## Calculated mean nearest-neighbour distance and surface energy for films that contain nickel

What follows is a table of mean nearest-neighbour distance and surface energy for 17 films that contain nickel, computed with SevenNet-l3i5 in SevenNet.

```
crystal	crystal structure	film	mean nearest-neighbour distance (Å)	surface energy (J/m²)
CoNiMo2(110)	Pmmm	8.6 Å	2.559	1.98
TiNiGe(001)	Pnma	3.5 Å	2.463	1.61
La2NiSi3(11-20)	P-6m2	6.0 Å	2.583	0.96
NiPtGe2(100)	Pmn2_1	5.4 Å	2.411	1.03
Al2NiRh(110)	P4/mmm	4.1 Å	2.435	1.52
TiAl3NiPt(010)	Amm2	7.8 Å	2.574	1.33
Al2NiRu(110)	P4/mmm	12.6 Å	2.501	1.77
Ni3Sn(0001)	P6_3/mmc	8.4 Å	2.547	1.30
NiCu2(311)	fluorite	11.4 Å	2.341	1.53
TiNiSi2(100)	Pmn2_1	3.8 Å	2.396	1.34
Ni2SiGe(110)	Pmm2	6.9 Å	2.314	0.65
FeNiCu(11-20)	P3m1	5.0 Å	2.333	1.67
NiIrSi4(11-20)	R-3m	7.8 Å	2.360	1.16
Co4Ni2Rh(11-20)	R3m	6.4 Å	2.371	2.55
CoNiB(010)	Ima2	4.9 Å	1.963	3.08
CoNi(10-10)	R-3m	4.2 Å	2.346	2.31
Ni2Cu3(100)	C2/m	10.8 Å	2.460	1.86
```

For these crystals, knowing the mean nearest-neighbour distance tells you little about the surface energy. Averaged over the 4 crystals that contain cobalt, the surface energy is 2.48 J/m², compared with 1.36 J/m² for the rest. Ni2SiGe(110) and FeNiCu(11-20) have nearly the same mean nearest-neighbour distance (2.314 Å and 2.333 Å), yet their surface energy differs clearly, 0.65 J/m² against 1.67 J/m².